## Density of states near the Fermi level and work function in films with (100) faces, computed values

Below are density of states near the Fermi level and work function for 18 films with (100) faces. All numbers come from r2SCAN+rVV10 calculations run in VASP. Relaxation of the structures was done separately, with PBE, before the runs listed here.

| crystal | crystal structure | film | DOS within 0.2 eV of the Fermi level (states/eV per atom) | work function (eV) |
|---|---|---|---|---|
| ZrHf3N4(100) | Imm2 | 6.3 Å | 0.513 | 4.12 |
| Fe2As(100) | P4/nmm | 5.5 Å | 0.489 | 4.73 |
| Ni2SiGe(100) | P2_1 | 14.0 Å | 0.385 | 4.74 |
| TiW2(100) | Fmmm | 4.8 Å | 0.907 | 3.68 |
| NbW2Mo2(100) | – | 13 Å, Nb at the surface | 0.706 | 3.73 |
| NbMoAs4(100) | C2/m | 4.2 Å | 1.014 | 4.36 |
| TaPd3(100) | I4/mmm | 5.9 Å | 0.741 | 4.67 |
| LaRhSi3(100) | I4mm | 8.6 Å | 0.429 | 4.06 |
| IrMo(100) | Pmma | 6.7 Å | 1.098 | 5.03 |
| TiVW2N2(100) | Imm2 | 4.2 Å | 0.731 | 3.81 |
| CaAg(100) | Cmcm | 6.2 Å | 0.620 | 3.34 |
| YPd2Sb2(100) | P4/nmm | 6.7 Å | 0.360 | 3.98 |
| HfAl3(100) | I4/mmm | 8.0 Å | 0.487 | 4.39 |
| LaNi2B2C(100) | I4/mmm | 3.8 Å | 0.534 | 3.91 |
| Zr2Al3Ir3(100) | – | 8 Å, Ir at the surface | 0.647 | 4.21 |
| BaCuRuAs2(100) | I-4m2 | 6.2 Å | 0.386 | 3.25 |
| Ag3Sn(100) | Pmmn | 7.3 Å | 0.303 | 4.49 |
| MnCrB8(100) | C2/m | 8.1 Å | 0.229 | 5.49 |

- Of all entries, MnCrB8(100) has the largest work function (5.49 eV) and BaCuRuAs2(100) the smallest (3.25 eV).
- Plotted against each other, work function and density of states near the Fermi level show no clear pattern for these crystals.
- Ni2SiGe(100) and TaPd3(100) have nearly the same work function (4.74 eV and 4.67 eV) but clearly different densities of states near the Fermi level: 0.385 states/eV per atom and 0.741 states/eV per atom.